This table holds bulk moduli of 8 crystals of three elements. None of it is measured. I calculated everything with HSE06 in the unnamed code. I took the mean atomic mass from the formula, not from the calculations.

```
crystal  mean atomic mass (u)  bulk modulus (GPa)
CsPbI3                  144.2                  16
CsPbBr3                 116.0                  20
CsHgCl3                  88.0                  32
CsSrF3                   55.5                  42
BaSnO3                   60.8                 160
BaZrO3                   55.3                 165
PbTiO3                   60.6                 197
LaAlO3                   42.8                 213
```

A higher mean atomic mass tends to go with a lower bulk modulus, though not in every case. BaSnO3 and CsSrF3 go against this. BaSnO3 has the higher mean atomic mass (60.8 u against 55.5 u), yet its bulk modulus is higher: 160 GPa against 42 GPa. The bulk modulus ranges from 16 GPa for CsPbI3 to 213 GPa for LaAlO3.